Crystals of space group R-3m: density and volume per atom

In this exercise we work with 12 crystals of space group R-3m, whose density and volume per atom were computed at the PBEsol level in VASP. Only the mean atomic mass was obtained without calculation, simply from the formula.

```
crystal	mean atomic mass (u)	density (g/cm³)	volume per atom (Å³)
Sn	118.7	7.1	27.846
In3Cu	102.0	7.9	21.541
Ni3Sn2Te2	95.5	8.5	18.634
Sr2TeSe	95.5	4.8	32.895
Ba2AuClO2	89.8	5.9	25.151
V3Sb2	79.3	7.6	17.321
Zr3Hf2CN4	69.9	9.8	11.803
Zr4WSi5	68.9	6.3	18.294
CoPdMo2Si2	68.9	7.4	15.457
Ga6O	62.0	5.0	20.430
AlSi2	27.7	2.7	17.255
KNaF2	25.0	2.7	15.387
```

Next, set volume per atom against mean atomic mass. On the whole, the crystals with a larger volume per atom are those with a higher mean atomic mass. Against the tendency, Ga6O combines a larger volume per atom than V3Sb2 (20.430 Å³ against 17.321 Å³) with a mean atomic mass that is lower (62.0 u against 79.3 u). Reading down the column, Sr2TeSe has the largest volume per atom, 32.895 Å³, and Zr3Hf2CN4 the smallest, 11.803 Å³.